The table lists the outward shift of the neighbours, maximum shift of a host atom and maximum gap near the Fermi level of 18 point defects in crystals that contain arsenic. I calculated all values with PBEsol in GPAW.

```
crystal	crystal structure	defect	mean outward shift of neighbours (Å)	max. shift of a host atom (Å)	max. gap near the Fermi level (eV)
BeSiAs2	I-42d	Si-on-Be antisite, cell of 32 atoms	0.1	0.134	0.80
Ga2AsP	R3m	P vacancy, cell of 27 atoms	-0.2	0.723	0.66
Al2GaAs3	Cc	Al-on-Ga antisite, cell of 36 atoms	0.0	0.007	1.36
Be2SiGeAs4	I-4	Si-on-Be antisite (site 2 of 2), cell of 40 atoms	0.1	0.125	0.43
ZnGeAs2	I-42d	Zn vacancy, cell of 31 atoms	-0.3	0.304	0.26
AlGa3In2As6	Pm	In vacancy (site 1 of 2), cell of 23 atoms	-0.3	0.455	0.25
GaAlAs2	R3m	Ga vacancy, cell of 27 atoms	-0.3	0.294	0.82
Al3Tl3SbAs2P3	P31m	As-on-Tl antisite (next to 1 As and 3 P), cell of 36 atoms	-0.1	0.123	0.33
GaInAs2	P-4m2	As vacancy, cell of 31 atoms	-0.2	0.574	0.48
AlGa4As5	Cm	As vacancy (site 3 of 5), cell of 29 atoms	-0.3	0.726	0.39
KSn2AsBr2	P-6m2	As-on-Br antisite, cell of 24 atoms	-0.1	0.271	0.24
Al5GaAs6	Pmm2	Ga-on-Al antisite (site 3 of 3), cell of 24 atoms	0.0	0.006	1.31
Ga3AlAs4	Amm2	Ga vacancy (site 1 of 2), cell of 31 atoms	-0.3	0.278	0.49
K2GeAs2	Ibam	As vacancy, cell of 29 atoms	-0.2	0.243	0.46
Al5InAs5P	Cm	In-on-Al antisite (site 3 of 5), cell of 36 atoms	0.1	0.140	1.19
Al2AsP	R3m	Al-on-P antisite, +4.5% biaxial strain in the (0001) plane, cell of 28 atoms	0.2	0.239	0.55
AlGa2As3	Imm2	Ga-on-As antisite (next to 1 Al and 3 Ga), cell of 30 atoms	0.0	0.048	0.55
BAs	zinc blende	B-on-As antisite, cell of 54 atoms	-0.2	0.240	0.96
```

Crystals with a larger maximum shift of a host atom mostly have a smaller outward shift of the neighbours. The tendency does not hold for the Al-on-P antisite in Al2AsP and the Al-on-Ga antisite in Al2GaAs3. With 0.239 Å against 0.007 Å, the Al-on-P antisite in Al2AsP has the larger maximum shift of a host atom, but its outward shift of the neighbours, 0.2 Å, is larger than that of the Al-on-Ga antisite in Al2GaAs3, 0.0 Å.